# Density, mean nearest-neighbour distance and band gap across crystals of space group P-43m

What follows is a table of 14 crystals of space group P-43m, each given with its density, mean nearest-neighbour distance and band gap. None of these figures was measured: they come from calculations with revTPSS, carried out in VASP.

```
crystal,density (g/cm³),mean nearest-neighbour distance (Å),band gap (eV)
GaIn3Sb4,5.586,2.740,0.00
In4Sb3P,5.431,2.700,0.00
In4As3P,5.311,2.608,0.00
Al4SbAs3,3.847,2.502,0.77
Ga3InAs4,5.344,2.491,0.25
Nb4Fe4SbAs3,8.333,2.466,0.53
Cu3AsS4,4.697,2.368,0.00
NbCu3S4,4.168,2.340,1.69
Al3BAs4,3.967,2.268,0.59
VCu3S4,3.969,2.248,1.11
AlB3As4,4.660,2.162,0.82
InB3P4,3.805,2.098,0.00
Hf3SnO8,9.790,2.072,3.84
SiC7,3.392,1.630,2.55
```

Averaged over the 5 crystals that contain indium, the band gap is 0.05 eV. For the remainder, the average is 1.32 eV. A larger band gap usually goes along with a smaller mean nearest-neighbour distance, although the pattern is not strict. One departure from the rule concerns Al4SbAs3 and InB3P4. Although Al4SbAs3 has the larger band gap (0.77 eV, compared with 0.00 eV), its mean nearest-neighbour distance of 2.502 Å is larger than the 2.098 Å of InB3P4.